# Density of states near the Fermi level, formation energy and mean nearest-neighbour distance of crystals that contain niobium

Listed below are 8 crystals that contain niobium together with their density of states near the Fermi level, formation energy and mean nearest-neighbour distance, as obtained from calculations with MS2 in VASP 6.6.1.

| crystal | structure | DOS within 0.2 eV of the Fermi level (states/eV per atom) | formation energy (eV/atom) | mean nearest-neighbour distance (Å) |
|---|---|---|---|---|
| NbRe | Cmmm | 0.6 | -0.125 | 2.75 |
| NbWSiGe | Pmm2 | 0.5 | -0.076 | 2.56 |
| NbP | NiAs type | 0.6 | -0.585 | 2.54 |
| NbVN2 | P-6m2 | 0.1 | -1.215 | 2.12 |
| NbMoSi | P-62m | 0.4 | -0.490 | 2.56 |
| NbCrN2 | P-6m2 | 0.5 | -0.719 | 2.10 |
| NbGe2 | I4/mmm | 0.3 | -0.384 | 2.75 |
| TaNb | Cmmm | 1.4 | 0.004 | 2.85 |

The crystals TaNb and NbVN2 mark the two ends of the range in formation energy, with 0.004 eV/atom and -1.215 eV/atom, respectively. Ordering the crystals by formation energy shows that the mean nearest-neighbour distance mostly follows. Those with a higher formation energy usually have a larger mean nearest-neighbour distance. The trend does not hold for all pairs. The formation energy of NbWSiGe is higher than that of NbGe2 (-0.076 eV/atom against -0.384 eV/atom), but its mean nearest-neighbour distance is smaller (2.56 Å against 2.75 Å).